# Crystals that contain cobalt: calculated net spin moment per atom and degree of spin polarisation near the Fermi level

Using SIESTA 5.4.2 at the LDA level, we have calculated the net spin moment per atom and degree of spin polarisation near the Fermi level of 9 crystals that contain cobalt. The results are collected in the table below. Prior to these calculations, all structures were relaxed using PBEsol. Unlike the other columns, the mean atomic mass is determined by the formula and not by calculation.

```
crystal            net moment per atom (μB)  mean atomic mass (u)  degree of spin polarisation (%)
Co5Si3Ge2 (C2/m)                       0.14                    52                              4.6
TaCo6SiGe (P-6)                        0.17                    71                             10.2
FeCoB (Fmmm)                           0.87                    42                             21.5
TaCo7 (P4/mmm)                         1.02                    74                             39.2
AlCo2Ir (Immm)                         0.79                    84                             49.4
Li6CoPb2 (P-62m)                       0.11                    57                             55.7
Co2PdPt (Pmmm)                         1.07                   105                             67.2
Co3Pd (Imm2)                           1.34                    71                             68.4
Fe4Co3Ni (P4/mmm)                      2.06                    57                             72.6
```

In broad terms, the net spin moment per atom tends to be larger where the degree of spin polarisation near the Fermi level is higher. Comparing Li6CoPb2 with FeCoB illustrates a departure from the trend. With a degree of spin polarisation near the Fermi level of 55.7 % against 21.5 %, Li6CoPb2 might be expected to follow the pattern, yet its net spin moment per atom of 0.11 μB is smaller than the 0.87 μB found for FeCoB. Values of the net spin moment per atom range from 0.11 μB for Li6CoPb2 to 2.06 μB for Fe4Co3Ni.